**Lead-doped crystals: calculated distance to the site's neighbours, maximum gap near the Fermi level and change in volume per atom**

The table below lists the distance to the site's neighbours, maximum gap near the Fermi level and change in volume per atom of 10 lead-doped crystals. I calculated all values with PBEsol in the unnamed plane-wave code.

| crystal | crystal structure | defect | mean distance to neighbours (Å) | max. gap near the Fermi level (eV) | change in volume (%) |
|---|---|---|---|---|---|
| Sr2NbAlO6 | Fm-3m | Pb-doped, cell of 40 atoms | 2.1781 | 1.75 | 5.363 |
| SiO2 | P4_12_12 | Pb-doped, cell of 24 atoms | 2.0391 | 3.59 | 5.359 |
| ZnGa2O4 | spinel | Pb-doped, cell of 28 atoms | 2.2555 | 1.38 | 5.079 |
| ZnO | zinc blende | Pb-doped, cell of 32 atoms | 2.3035 | 1.27 | 3.563 |
| MgGaInO4 | R3m | Pb-doped, cell of 28 atoms | 2.3198 | 1.14 | 2.291 |
| Ga3AlN4 | P3m1 | Pb-doped, +3% biaxial strain in the (0001) plane, cell of 32 atoms | 2.2293 | 1.21 | 2.198 |
| HgS | zinc blende | Pb-doped, cell of 32 atoms | 2.7863 | 0.33 | 1.904 |
| Cu2BiSbS4 | Pmn2_1 | Pb-doped, cell of 32 atoms | 2.7476 | 0.42 | 1.187 |
| GeSn4Te5 | I4 | Pb-doped, cell of 40 atoms | 3.1589 | 0.30 | 1.108 |
| Ca2NbBiO6 | Amm2 | Pb-doped, cell of 40 atoms | 2.5698 | 3.01 | −0.487 |

On the whole, the change in volume per atom is smaller where the distance to the site's neighbours is larger, though not in every case. Pb-doped ZnO and Pb-doped Ga3AlN4 go against this: with 2.3035 Å against 2.2293 Å, Pb-doped ZnO has the larger distance to the site's neighbours, while its change in volume per atom (3.563 %) is larger than that of Pb-doped Ga3AlN4 (2.198 %).